Calculated gap between filled and empty levels and maximum atomic spin moment: point defects in crystals that contain fluorine

The gap between filled and empty levels and maximum atomic spin moment in the following table are calculated values. They were obtained with LDA in SIESTA 5.4.2 for 7 point defects in crystals that contain fluorine.

```
crystal    crystal structure                                                               defect  gap between filled and empty levels (eV)  max. spin moment of an atom (μB)
Cs2TlFeF6              Fm-3m                                           Hg-doped, cell of 40 atoms                                     0.000                             4.080
Li3FeF6                P-31m                                                              16.7% O                                     0.813                             3.066
SrF2                fluorite                                            O-doped, cell of 24 atoms                                     0.000                             0.887
AlF3               ReO3 type                                         Al vacancy, cell of 31 atoms                                     0.226                             0.441
KMgF3       cubic perovskite                                         Mg vacancy, cell of 39 atoms                                     0.000                             0.245
MgZnF4                  Cmmm  Mg vacancy, −2% biaxial strain in the (001) plane, cell of 23 atoms                                     0.000                             0.239
CaF2                fluorite                                          F vacancy, cell of 23 atoms                                     0.357                             0.146
```

The gap between filled and empty levels and the maximum atomic spin moment vary here without any evident relation to each other. Of all crystals in the table, Hg-doped Cs2TlFeF6 has the largest maximum atomic spin moment (4.080 μB), and the F vacancy in CaF2 has the smallest maximum atomic spin moment (0.146 μB).